In this section we look at 8 point defects in crystals that contain molybdenum, whose maximum shift of a host atom and gap between filled and empty levels were calculated with PBE+D3(BJ) in VASP and are given in the table below.

| crystal | crystal structure | defect | max. shift of a host atom (Å) | gap between filled and empty levels (eV) |
|---|---|---|---|---|
| WMoSe2S2 | P3m1 | Se interstitial, cell of 25 atoms | 1.76 | 0.042 |
| Mo4TeSe7 | P3m1 | Se vacancy (site 5 of 7), cell of 35 atoms | 0.10 | 0.000 |
| W3MoSe8 | Pmm2 | W vacancy (site 3 of 3), cell of 23 atoms | 0.05 | 0.000 |
| MoS2 | P6_3/mmc | S-on-Mo antisite, +1% biaxial strain in the (0001) plane, cell of 24 atoms | 0.05 | 0.000 |
| WMoTeSe3 | P3m1 | Te-on-Se antisite (site 3 of 3), cell of 24 atoms | 0.05 | 0.540 |
| WMo3Te2Se6 | P3m1 | W-on-Mo antisite (site 1 of 3), cell of 36 atoms | 0.01 | 0.435 |
| W3MoSe6S2 | Pm | Mo-on-W antisite (site 2 of 3), cell of 24 atoms | 0.01 | 0.784 |
| WMoS4 | P-6m2 | W-on-Mo antisite, cell of 24 atoms | 0.00 | 0.813 |

We can see a general tendency here: where the maximum shift of a host atom is larger, the gap between filled and empty levels is mostly smaller. The Se interstitial in WMoSe2S2 is one case that doesn't fit. Its maximum shift of a host atom of 1.76 Å is larger than the 0.05 Å of the W vacancy in W3MoSe8. Its gap between filled and empty levels of 0.042 eV is larger than the 0.000 eV of the W vacancy in W3MoSe8.